**Computed elastic constant C44 and volume per atom for crystals that contain selenium**

The table that follows reports the elastic constant C44 and volume per atom of 10 crystals that contain selenium, each calculated with rVV10 in the unnamed plane-wave code.

<table>
<tr><th>crystal</th><th>C44 (GPa)</th><th>volume per atom (Å³)</th></tr>
<tr><td>ScGeSnSbSe5 (P3m1)</td><td>25.05</td><td>26.232</td></tr>
<tr><td>MoTeSe (P6_3mc)</td><td>15.52</td><td>23.784</td></tr>
<tr><td>Pt2TeSe2S (P3m1)</td><td>25.75</td><td>22.191</td></tr>
<tr><td>Bi5PTe3Se3 (P3m1)</td><td>27.42</td><td>31.791</td></tr>
<tr><td>ScSiSe3 (P-31m)</td><td>8.38</td><td>24.896</td></tr>
<tr><td>TaSe2 (P6_3/mmc)</td><td>6.99</td><td>23.058</td></tr>
<tr><td>ZrSnSeS3 (P3m1)</td><td>7.68</td><td>24.259</td></tr>
<tr><td>NbFeTe2Se2 (P-6m2)</td><td>4.80</td><td>23.922</td></tr>
<tr><td>Pt4Se3SO4 (P3m1)</td><td>32.46</td><td>15.568</td></tr>
<tr><td>WMoSe2S2 (P-6m2)</td><td>14.09</td><td>19.908</td></tr>
</table>

Sorting the crystals by volume per atom brings no visible order to their elastic constant C44. The largest volume per atom in the table belongs to Bi5PTe3Se3 (31.791 Å³), and the smallest belongs to Pt4Se3SO4 (15.568 Å³).